The table lists the formation energy, density and volume per atom of 9 crystals that contain nickel, calculated with PBEsol in the unnamed plane-wave code. We take the mean atomic mass from the chemical formula. No calculation is needed for it.

```
crystal	formation energy (eV/atom)	density (g/cm³)	mean atomic mass (u)	volume per atom (Å³)
KNaNiF4 (I4mm)	-2.281	3.40	28	13.73
Al7Ni (C2/m)	-0.104	3.42	31	15.02
Al8NiCuMo2 (P4/mmm)	-0.228	4.28	44	17.14
NiAgO2 (R-3m)	-0.622	7.42	50	11.10
NbCo4Ni3Si4 (Pm)	-0.486	7.61	51	11.22
CrNi3 (I4/mmm)	-0.023	9.00	57	10.53
FeNi (CsCl type)	0.111	8.61	57	11.04
Zn3FeNi3Ge (P4mm)	-0.095	8.62	63	12.05
Ni5Pt2IrSi8 (Pm)	-0.646	8.86	69	12.90
```

In most cases, a crystal with a higher density shows a smaller volume per atom. Ni5Pt2IrSi8 runs against this tendency: its density is higher than that of NiAgO2 (8.86 g/cm³ against 7.42 g/cm³), yet its volume per atom is larger (12.90 Å³ against 11.10 Å³). The atoms of Ni5Pt2IrSi8 are heavier on average than those of NiAgO2, 69 u against 50 u. This outweighs the larger volume per atom of Ni5Pt2IrSi8 and makes it the denser crystal. The comparison of Al8NiCuMo2 with KNaNiF4 shows the same kind of departure. With 4.28 g/cm³ against 3.40 g/cm³, Al8NiCuMo2 has the higher density, but its volume per atom of 17.14 Å³ is larger than that of KNaNiF4, which is 13.73 Å³. Al8NiCuMo2 takes up more volume per atom than KNaNiF4, yet it is the denser of the two. The reason lies in the mean atomic mass, which is 44 u for Al8NiCuMo2 and 28 u for KNaNiF4.